Using w2dynamics at the PBEsol+DMFT level, we have calculated the maximum instantaneous d-shell moment and maximum lasting d-shell moment of 10 crystals that contain lead. The results are collected in the table below. Structural relaxation was carried out beforehand at the r2SCAN level. DMFT describes the paramagnet at 600 K. The mean atomic mass listed in the table is obtained from the composition alone and not from the calculations.

```
crystal              max. instantaneous moment of a d shell (μB)  mean atomic mass (u)  max. lasting moment of a d shell (μB)
InFe6Pb5 (Imm2)                                              2.5                 123.8                                    2.0
CuPb2O3 (Immm)                                               0.7                  87.7                                    0.1
FeGePb (P4_2/mcm)                                            2.4                 111.9                                    1.9
Mn2Co4PbSb (P4/mmm)                                          3.8                  84.3                                    3.6
Mn3Pb (P4mm)                                                 3.8                  93.0                                    3.7
TaFePb2O6 (Pmm2)                                             4.7                  74.7                                    4.7
Fe3Pb (P4mm)                                                 2.6                  93.7                                    2.3
FeSnPb (Ima2)                                                2.5                 127.3                                    2.1
VPb2O4 (I4/mmm)                                              1.6                  75.6                                    0.7
MoPb3O8 (Immm)                                               1.6                  70.5                                    0.1
```

Across the table, the maximum instantaneous d-shell moment spans from 0.7 μB in CuPb2O3 up to 4.7 μB in TaFePb2O6. In broad terms, the maximum instantaneous d-shell moment tends to be larger where the maximum lasting d-shell moment is larger.